# Table of maximum shift of a host atom, defect formation energy and outward shift of the neighbours for germanium vacancies

The table below lists the maximum shift of a host atom, defect formation energy and outward shift of the neighbours of 9 germanium vacancies, as calculated with PBE in GPAW.

```
crystal,crystal structure,defect,max. shift of a host atom (Å),defect formation energy (eV),mean outward shift of neighbours (Å)
Si3Ge5,P-42m,"Ge vacancy (next to 4 Ge), −1% biaxial strain in the (001) plane, cell of 31 atoms",0.382,2.58,-0.31
Si3Ge,R-3,"Ge vacancy, cell of 31 atoms",1.197,1.73,-0.40
Ge2Sn,P3m1,"Ge vacancy (next to 1 Ge and 3 Sn), cell of 23 atoms",0.289,1.56,-0.26
Ge,P4_32_12,"Ge vacancy (site 2 of 2), cell of 23 atoms",0.826,1.76,0.16
GeS,–,"Ge vacancy, sheet, cell of 31 atoms",0.402,1.66,0.14
ZrHfGe2O8,I-4,"Ge vacancy (site 1 of 2), cell of 23 atoms",0.200,10.50,0.19
SiGe5N8,I-4,"Ge vacancy (site 1 of 2), cell of 27 atoms",0.080,7.61,-0.04
SiGe,Cm,"Ge vacancy (site 1 of 5), cell of 29 atoms",0.408,2.86,-0.27
FeGe,P6/mmm,"Ge vacancy (site 2 of 2), cell of 35 atoms",0.149,1.72,0.01
```

Across these crystals, the maximum shift of a host atom varied without any evident pattern with respect to the defect formation energy.